I calculated the minimum direct gap and electron affinity of 11 films that contain magnesium with revTPSS, using VASP, and the values are collected in the table below. The atomic positions and cells were taken from a prior PBE relaxation.

| crystal | crystal structure | film | minimum direct gap (eV) | electron affinity (eV) |
|---|---|---|---|---|
| MgSnN2(11-20) | P3m1 | 8.6 Å | 0.265 | 4.78 |
| MgZnO2(100) | Pmmn | 7.6 Å | 0.627 | 4.23 |
| MgSnP2(110) | I-42d | 4.2 Å | 1.690 | 4.09 |
| MgO(001) | Pm-3n | 9.4 Å | 0.908 | 3.43 |
| Mg4CdS5(11-20) | R3m | 8.1 Å | 2.879 | 3.39 |
| CaMg2Bi2(11-20) | – | 10 Å, Bi at the surface | 0.770 | 3.36 |
| Mg2SeS(11-20) | P3m1 | 10.4 Å | 3.309 | 3.08 |
| CaMg2BiAs(11-20) | – | 10 Å, As at the surface | 0.816 | 3.07 |
| MgScGaO4(11-20) | R3m | 5.0 Å | 3.170 | 2.50 |
| MgCO3(110) | Pnma | 7.0 Å | 4.129 | 2.41 |
| MgF2(001) | rutile | 4.6 Å | 5.983 | 1.65 |

As far as I can see, electron affinity tends to drop as minimum direct gap rises in this set. An exception I noticed is MgSnP2(110): its minimum direct gap of 1.690 eV is above the 0.770 eV of CaMg2Bi2(11-20), but its electron affinity, 4.09 eV, is larger than the 3.36 eV I get for CaMg2Bi2(11-20). MgSnN2(11-20) comes out on top in electron affinity at 4.78 eV, while MgF2(001) sits at the bottom with 1.65 eV.